What follows is a table of 9 point defects in crystals that contain yttrium with their maximum atomic spin moment and gap between filled and empty levels, each value calculated with r2SCAN+D3(BJ) in the unnamed plane-wave code. For the structures, I took the ones previously relaxed with r2SCAN.

| crystal | crystal structure | defect | max. spin moment of an atom (μB) | gap between filled and empty levels (eV) |
|---|---|---|---|---|
| Y2O3 | R-3c | Li interstitial, cell of 31 atoms | 0.08 | 0.82 |
| YScAlInO6 | R3 | Zn-doped, cell of 40 atoms | 0.14 | 0.00 |
| YGaO3 | Pnma | Zn-doped, cell of 40 atoms | 0.18 | 0.03 |
| YScSiO5 | C2 | F-doped, cell of 32 atoms | 0.27 | 0.42 |
| Ba2YInTe5 | Cmc2_1 | Sb-doped, cell of 36 atoms | 0.35 | 0.46 |
| YScSi2O7 | C2 | Li interstitial, cell of 34 atoms | 0.36 | 0.00 |
| YSc4N5 | C2/m | Sc vacancy (site 2 of 2), cell of 49 atoms | 0.42 | 0.00 |
| Y2Si2O7 | P2_1/m | Zr-doped, cell of 44 atoms | 0.43 | 1.02 |
| Y2Sc4O9 | R3 | Sc vacancy (5-fold site), cell of 59 atoms | 0.49 | 0.75 |

The 5 crystals that contain scandium have a mean gap between filled and empty levels of 0.23 eV, while the others average 0.58 eV. As far as this table goes, the gap between filled and empty levels shows no clear dependence on the maximum atomic spin moment.